The shear modulus, elastic constant C33 and transverse speed of sound of 9 crystals of space group R3m appear in the table that follows. They come from calculations with PBE, carried out in VASP 6.6.1. The mean atomic mass listed here is fixed by the formula and is not part of the computed data.

| crystal | shear modulus (GPa) | mean atomic mass (u) | C33 (GPa) | transverse speed of sound (km/s) |
|---|---|---|---|---|
| MgGeN2 | 68.76 | 31 | 288.63 | 4.05 |
| Si6GeSn | 51.99 | 45 | 157.11 | 3.95 |
| Ga2AsP | 45.55 | 61 | 144.83 | 3.15 |
| AlGa4As5 | 40.50 | 68 | 131.00 | 2.91 |
| MgPbSeS | 29.85 | 86 | 95.87 | 2.24 |
| NaAsSeS | 26.15 | 52 | 69.05 | 2.58 |
| MnCdTe2 | 12.54 | 106 | 57.53 | 1.56 |
| NaSbSeS | 23.08 | 64 | 56.13 | 2.32 |
| NaBiSeS | 22.16 | 86 | 52.33 | 2.01 |

The highest transverse speed of sound in the table belongs to MgGeN2, at 4.05 km/s, and the lowest to MnCdTe2, at 1.56 km/s. As a general tendency, where the transverse speed of sound is higher, the shear modulus is higher too. Compare NaAsSeS with MgPbSeS: NaAsSeS has the higher transverse speed of sound, 2.58 km/s as against 2.24 km/s, and yet its shear modulus (26.15 GPa) is lower than that of MgPbSeS (29.85 GPa). The series NaAsSeS 2.58 km/s, NaSbSeS 2.32 km/s, NaBiSeS 2.01 km/s shows the transverse speed of sound falling steadily as one element is replaced by the next one down its group. Splitting the table, the mean transverse speed of sound is 2.29 km/s for the 4 crystals that contain sulfur and 3.12 km/s for the remaining ones.